# Mean nearest-neighbour distance and density of states near the Fermi level for a set of crystals of space group R-3m

Here we consider 9 crystals of space group R-3m and report their mean nearest-neighbour distance and density of states near the Fermi level, which were calculated at the PBE level with GPAW.

| crystal | mean nearest-neighbour distance (Å) | DOS within 0.2 eV of the Fermi level (states/eV per atom) |
|---|---|---|
| CoAg | 2.71 | 1.0 |
| CuAuTe2 | 2.79 | 0.5 |
| V2O3 | 1.78 | 0.5 |
| AlGa | 2.87 | 0.4 |
| Zr2CN | 2.32 | 0.3 |
| GaInAs2 | 2.75 | 0.6 |
| Sc4Al2CuIr | 2.86 | 0.6 |
| TiAl | 2.87 | 1.1 |
| Li4In2SnPb | 2.96 | 0.3 |

There is no evident connection here between the density of states near the Fermi level and the mean nearest-neighbour distance.